**Calculated volume per atom, heat capacity at 300 K and shear modulus of crystals of three elements**

Here we compare 10 crystals of three elements in terms of their volume per atom, heat capacity at 300 K and shear modulus. The values were computed with PET-OMAD-S, using UPET.

```
crystal,volume per atom (Å³),isobaric heat capacity at 300 K (J/(K·mol of atoms)),shear modulus (GPa)
LiTaO3 (P6_322),9.8,18.8,128.23
YOs2Si2 (I4/mmm),16.4,22.5,78.24
KSbO3 (R-3),15.5,20.1,32.22
Sc2Al5Rh (I4/mmm),16.3,23.0,70.07
HfSn3O8 (Immm),12.3,19.1,68.33
Sr3CaS4 (Pm-3m),25.6,24.1,33.83
GaAl3As4 (Pm),22.9,22.5,35.36
NaLiSe (half-Heusler),22.2,23.9,10.83
ScAl3Ir4 (Im-3m),14.0,22.8,114.68
LiYSe2 (R-3m),22.2,25.2,27.24
```

The heat capacity at 300 K spans a range from 18.8 J/(K·mol of atoms) for LiTaO3 to 25.2 J/(K·mol of atoms) for LiYSe2. As a rule, crystals with a higher heat capacity at 300 K also tend to have a larger volume per atom, though the tendency is not strict. A counterexample is provided by Sc2Al5Rh and GaAl3As4. With a heat capacity at 300 K of 23.0 J/(K·mol of atoms), Sc2Al5Rh lies above GaAl3As4 at 22.5 J/(K·mol of atoms), but its volume per atom, at 16.3 Å³, is smaller than the 22.9 Å³ found for GaAl3As4. A useful split is between the 3 crystals that contain oxygen and the others. The mean heat capacity at 300 K is 19.3 J/(K·mol of atoms) for the former and 23.4 J/(K·mol of atoms) for the latter.